Comparing films that contain fluorine by band gap, ionisation energy and electron affinity

This step of the workflow collects the band gap, ionisation energy and electron affinity of 9 films that contain fluorine, each calculated with HSE06 using VASP. The calculations start from structures that were relaxed earlier with r2SCAN.

| crystal | crystal structure | film | band gap (eV) | ionisation energy (eV) | electron affinity (eV) |
|---|---|---|---|---|---|
| Rb2NaCoF6(110) | Fm-3m | 6.1 Å | 4.0 | 8.4 | 4.5 |
| BaNiF4(010) | Cmc2_1 | 7.2 Å | 5.4 | 8.2 | 2.8 |
| Cs2PtH3F3(110) | Fmm2 | 12.4 Å | 3.9 | 6.3 | 2.4 |
| BaCdPF(100) | P4/nmm | 10.9 Å | 1.7 | 4.1 | 2.4 |
| LaSeF(11-20) | P6_3/mmc | 6.3 Å | 2.8 | 5.1 | 2.3 |
| BaAlGeF(101) | P4/nmm | 3.9 Å | 1.3 | 3.6 | 2.3 |
| BeF2(10-11) | P6_222 | 10.0 Å | 8.4 | 10.6 | 2.1 |
| RbSrCO3F(11-20) | P-6m2 | 10.5 Å | 5.1 | 6.5 | 1.4 |
| ScOF(010) | P2_1/c | 7.7 Å | 3.5 | 4.7 | 1.2 |

Looking at the ionisation energy column, BeF2(10-11) comes out on top with 10.6 eV and BaAlGeF(101) at the bottom with 3.6 eV. Across most of the table, the crystals with a larger band gap are also the ones with a higher ionisation energy. This does not hold for BaNiF4(010) and Rb2NaCoF6(110). Although BaNiF4(010) has the larger band gap of the two (5.4 eV against 4.0 eV), its ionisation energy is lower, at 8.2 eV against 8.4 eV.